For 11 crystals that contain hafnium, we calculated formation energy and minimum direct gap with r2SCAN, using GPAW 26.7.0. The results are given in the following table.

| crystal | formation energy (eV/atom) | minimum direct gap (eV) |
|---|---|---|
| HfC (P6_3mc) | -0.586 | 1.2 |
| HfNiSi (half-Heusler) | -0.853 | 1.4 |
| Zr3HfS8 (P1) | -1.774 | 1.3 |
| HfSnPb2O6 (C2/m) | -2.177 | 2.9 |
| Hf2InCuO6 (R3) | -2.653 | 1.6 |
| Hf2TiGeO8 (Cm) | -3.040 | 3.5 |
| SrHf2SnO6 (P4/mmm) | -3.067 | 3.5 |
| KLaHf2O6 (Fm-3m) | -3.447 | 3.3 |
| ZrHfTi2O8 (P422) | -3.510 | 3.5 |
| KLaHf2O6 (Amm2) | -3.540 | 4.3 |
| ZrHf3O8 (Immm) | -3.744 | 4.3 |

If the table is split into the 8 crystals that contain oxygen and the remainder, the mean minimum direct gap is 3.4 eV in the first group and 1.3 eV in the second. The formation energy and the minimum direct gap tend to move in opposite directions: a higher formation energy usually comes with a smaller minimum direct gap. Not every pair follows the rule. For Hf2TiGeO8 the formation energy is -3.040 eV/atom and for KLaHf2O6 (Fm-3m) it is -3.447 eV/atom, yet the minimum direct gap of Hf2TiGeO8 (3.5 eV) is larger than that of KLaHf2O6 (Fm-3m) (3.3 eV).